# A data brief on films with (0001) faces: work function, density of states near the Fermi level and mean nearest-neighbour distance

This brief collects calculated values of work function, density of states near the Fermi level and mean nearest-neighbour distance for 8 films with (0001) faces. All calculations were done with PBE in VASP.

| crystal | crystal structure | film | work function (eV) | DOS within 0.2 eV of the Fermi level (states/eV per atom) | mean nearest-neighbour distance (Å) |
|---|---|---|---|---|---|
| Co(0001) | – | 14 Å, Co at the surface | 4.9 | 0.907 | 2.44 |
| W3Mo(0001) | R-3m | 3.7 Å | 4.0 | 1.056 | 2.48 |
| Fe4CoNi2(0001) | R-3m | 5.7 Å | 3.8 | 1.067 | 2.34 |
| LuSc(0001) | – | 11 Å, Sc at the surface | 3.2 | 2.890 | 3.24 |
| ZnIr2Si2(0001) | P-3m1 | 11.0 Å | 5.1 | 0.304 | 2.43 |
| Mn3Ir(0001) | – | 8 Å, Mn at the surface | 5.0 | 1.228 | 2.38 |
| Cs(0001) | hcp | 8.8 Å | 2.1 | 1.202 | 5.46 |
| TaNb3Mn2(0001) | – | 11 Å, Ta at the surface | 3.6 | 1.017 | 2.64 |

The work function ranges from 2.1 eV for Cs(0001) to 5.1 eV for ZnIr2Si2(0001). On the whole, the mean nearest-neighbour distance and the work function move in opposite directions: a larger mean nearest-neighbour distance mostly goes with a smaller work function. For Co(0001) and Fe4CoNi2(0001), the relation is reversed. The mean nearest-neighbour distance of Co(0001) is larger (2.44 Å against 2.34 Å), but its work function is larger (4.9 eV against 3.8 eV). The crystals Fe4CoNi2(0001) and Mn3Ir(0001) have nearly the same mean nearest-neighbour distance (2.34 Å and 2.38 Å), but clearly different values of the work function: 3.8 eV and 5.0 eV.